What follows is a table of band gap, surface energy and work function for 9 films that contain calcium, computed with PBE in GPAW.

| crystal | crystal structure | film | band gap (eV) | surface energy (J/m²) | work function (eV) |
|---|---|---|---|---|---|
| CaNi2Si2(100) | I4/mmm | 8.0 Å | 0.000 | 1.349 | 4.1 |
| CaAg(100) | Cmcm | 8.2 Å | 0.000 | 0.658 | 2.9 |
| CaCo2P2(100) | I4/mmm | 3.9 Å | 0.000 | 1.324 | 4.5 |
| SrCa(110) | P4/mmm | 11.5 Å | 0.000 | 0.387 | 2.5 |
| Sr3Ca(111) | Cu3Au type | 3.4 Å | 0.000 | 0.378 | 2.7 |
| CaLaCu4Ge4(010) | C2/m | 8.4 Å | 0.000 | 1.132 | 4.0 |
| Ca2ZnPt(010) | Amm2 | 6.3 Å | 0.000 | 0.737 | 3.3 |
| CaGa2(11-20) | P6/mmm | 6.5 Å | 0.000 | 0.939 | 3.9 |
| CaZn3Se4(010) | Amm2 | 15.2 Å | 0.000 | 0.847 | 4.6 |

The highest surface energy in the table belongs to CaNi2Si2(100) at 1.349 J/m², and the lowest to Sr3Ca(111) at 0.378 J/m². Mostly, the crystals with a larger work function also show a higher surface energy. Compare CaZn3Se4(010) with CaNi2Si2(100): CaZn3Se4(010) has the larger work function, 4.6 eV against 4.1 eV, while its surface energy of 0.847 J/m² is lower than the 1.349 J/m² of CaNi2Si2(100).